### Calculated volume per atom and density of crystals of two elements

Listed below are 20 crystals of two elements. For each, the volume per atom and density were calculated with HSE06, using the unnamed code.

| crystal | structure | volume per atom (Å³) | density (g/cm³) |
|---|---|---|---|
| SiO2 | rutile | 7.75 | 4.29 |
| MoB | I4_1/amd | 10.14 | 8.74 |
| NbN | WC type | 10.66 | 8.33 |
| CuO | P4_2/mmc | 10.88 | 6.07 |
| GeC | zinc blende | 11.86 | 5.93 |
| NiS | rock salt | 12.87 | 5.86 |
| Cu2Pd | I4/mmm | 13.01 | 9.94 |
| Cu2O | Pn-3m | 13.08 | 6.05 |
| HgO | rock salt | 14.23 | 12.64 |
| Al2Cu | I4/mcm | 14.76 | 4.41 |
| TiPd7 | I4/mmm | 14.84 | 11.09 |
| Al5Mo | R32 | 15.18 | 4.21 |
| InCu2 | P4/nmm | 16.01 | 8.36 |
| GaAs | rock salt | 18.90 | 6.35 |
| CuSn2 | I4/mcm | 21.04 | 7.92 |
| In2Se3 | C2/m | 27.46 | 5.64 |
| InSb | R-3m | 27.93 | 7.03 |
| BaSi2 | Pnma | 29.15 | 3.67 |
| InBi | zinc blende | 38.38 | 7.00 |
| PbSe | zinc blende | 40.29 | 5.90 |

The largest value of the density is 12.64 g/cm³, for HgO. The smallest is 3.67 g/cm³, for BaSi2. Knowing the volume per atom of a crystal here gives no clear hint about its density. All densities here are computed in the same way. The mean atomic mass in u is divided by the volume per atom in Å³. The factor 1.6605 converts the result to g/cm³. The volume per atom is almost equal for NiS (12.87 Å³) and Cu2Pd (13.01 Å³). The density is 5.86 g/cm³ for NiS and 9.94 g/cm³ for Cu2Pd.